## Elastic constant C33 and Debye temperature of crystals of space group P4/mbm: calculated values

Using UPET and PET-OMat-S, we determined the elastic constant C33 and Debye temperature of 8 crystals of space group P4/mbm. The table summarizes these results.

| crystal | C33 (GPa) | elastic Debye temperature (K) |
|---|---|---|
| Li2Sc2Sn | 63.67 | 262 |
| Hf3Ga2 | 141.33 | 295 |
| Lu2Pd2Si | 126.24 | 221 |
| La2Ni2Sn | 86.65 | 197 |
| Sc2Pd2Pb | 139.25 | 256 |
| Y2TiGe2 | 139.62 | 364 |
| Ga3Ge2 | 54.08 | 210 |
| Ta2NbB2 | 430.24 | 504 |

In general, a higher Debye temperature went together with a higher elastic constant C33, although not in every case. The comparison of Li2Sc2Sn with Lu2Pd2Si ran counter to this: a Debye temperature of 262 K against 221 K came with an elastic constant C33 of 63.67 GPa against 126.24 GPa, so the elastic constant C33 of Li2Sc2Sn was lower. The extremes of the Debye temperature were 504 K for Ta2NbB2 and 197 K for La2Ni2Sn.